Table of calculated volume per atom, formation energy, density and band gap for crystals of space group Cm that contain oxygen

For 10 crystals of space group Cm that contain oxygen, the volume per atom, formation energy, density and band gap were calculated with PBEsol using VASP. The results are collected in the following table.

| crystal | volume per atom (Å³) | formation energy (eV/atom) | density (g/cm³) | band gap (eV) |
|---|---|---|---|---|
| MgVPO6 | 11.914 | -2.413 | 3.131 | 2.116 |
| Mg3Mn2CdO6 | 12.883 | -1.928 | 4.202 | 0.000 |
| MgNbVO6 | 11.586 | -2.643 | 4.207 | 2.514 |
| BaSr3CaO5 | 17.034 | -2.798 | 5.072 | 2.487 |
| MnCuSO | 12.860 | -0.755 | 5.376 | 0.000 |
| Ti2FeSeO3 | 12.186 | -1.995 | 5.422 | 0.000 |
| Ba3SrCu4O8 | 15.621 | -1.759 | 5.858 | 0.000 |
| TaNbW2S7O | 18.047 | -0.886 | 6.763 | 0.000 |
| HfWO5 | 14.122 | -2.703 | 7.430 | 0.809 |
| ZrHfW2N4O4 | 13.758 | -1.777 | 7.618 | 1.108 |

Across the table, the band gap tends to decrease as the formation energy increases, though not in every case. The tendency does not hold for MgVPO6 and HfWO5: with -2.413 eV/atom the formation energy of MgVPO6 is higher than the -2.703 eV/atom of HfWO5, while the band gap of MgVPO6, 2.116 eV, is larger than that of HfWO5, 0.809 eV. Ba3SrCu4O8 and ZrHfW2N4O4 have nearly the same formation energy (-1.759 eV/atom and -1.777 eV/atom), yet their band gaps differ clearly, at 0.000 eV and 1.108 eV.